## Crystals that contain lutetium, calculated volume per atom and minimum optical phonon frequency

This section collects volume per atom and minimum optical phonon frequency for 13 crystals that contain lutetium. All values are my own SevenNet-l3i5+D3(BJ) results from SevenNet 0.13.0.

| crystal | volume per atom (Å³) | min. optical phonon at Γ (cm⁻¹) |
|---|---|---|
| LaLuO3 (R-3c) | 14.5 | -92 |
| NdLu2YO6 (R32) | 14.0 | -167 |
| LuYO3 (R-3c) | 13.8 | -186 |
| LuScO3 (R3m) | 13.1 | 114 |
| LuYO3 (P3m1) | 13.0 | 116 |
| LuScF6 (P-3m1) | 12.9 | 56 |
| La2LuAlO6 (P4/mmm) | 12.9 | -221 |
| LuScIn2O6 (I-42m) | 12.8 | -322 |
| LaLuMgO4 (Aem2) | 12.8 | -149 |
| LuNbO4 (P-4m2) | 11.1 | -176 |
| LuNbSi2O8 (I-4m2) | 10.9 | 107 |
| LaLuAl2O6 (P4/mmm) | 10.3 | -110 |
| LuAl3O6 (R-3) | 9.7 | 109 |

LuYO3 (P3m1) has the highest minimum optical phonon frequency in the table, at 116 cm⁻¹, and LuScIn2O6 the lowest, at -322 cm⁻¹. The minimum optical phonon frequency and the volume per atom do not follow each other in any clear way here.

In the phonon table, I list imaginary frequencies as negative numbers. Any negative entry means the structure is not stable in this form. Calculations of this kind do not show whether all of these crystals can be made, and some of them exist only on paper.